The density of states near the Fermi level and mean nearest-neighbour distance shown below were computed for 15 crystals of space group Imm2 using rev-vdW-DF2 in CP2K. The column for mean atomic mass is derived from the chemical formula rather than from the calculations.

| crystal | mean atomic mass (u) | DOS within 0.2 eV of the Fermi level (states/eV per atom) | mean nearest-neighbour distance (Å) |
|---|---|---|---|
| TaSi2C3 | 46 | 0.21 | 1.82 |
| Si2SnC3 | 35 | 0.27 | 1.84 |
| TiTaVC3 | 53 | 0.39 | 2.13 |
| TiTaVB3 | 52 | 0.29 | 2.20 |
| ZrHfTiN3 | 60 | 0.39 | 2.20 |
| ZrHfNbN3 | 67 | 0.31 | 2.22 |
| Ge5Sn | 80 | 0.06 | 2.53 |
| TiTaCo2Ru2 | 91 | 1.25 | 2.54 |
| TiTaVGe3 | 83 | 0.83 | 2.55 |
| TiNbMo2 | 83 | 0.84 | 2.72 |
| La2AlPtSn2 | 123 | 0.67 | 2.88 |
| SbAsTe2Se | 106 | 0.60 | 2.97 |
| GaSbTe2Se | 105 | 0.46 | 2.97 |
| InSbTe2Se | 114 | 0.48 | 3.06 |
| BiSbTe2Se | 133 | 0.63 | 3.09 |

Crystals with a higher density of states near the Fermi level tend to have a higher mean atomic mass as well. Among the departures from this tendency is TiNbMo2. Its density of states near the Fermi level of 0.84 states/eV per atom exceeds the 0.48 states/eV per atom of InSbTe2Se, whereas its mean atomic mass (83 u) is lower than the 114 u found for InSbTe2Se. The comparison of TiTaCo2Ru2 with BiSbTe2Se gives a further case of this kind. With a density of states near the Fermi level of 1.25 states/eV per atom, TiTaCo2Ru2 lies above BiSbTe2Se at 0.63 states/eV per atom, and still its mean atomic mass (91 u) is lower than that of BiSbTe2Se (133 u).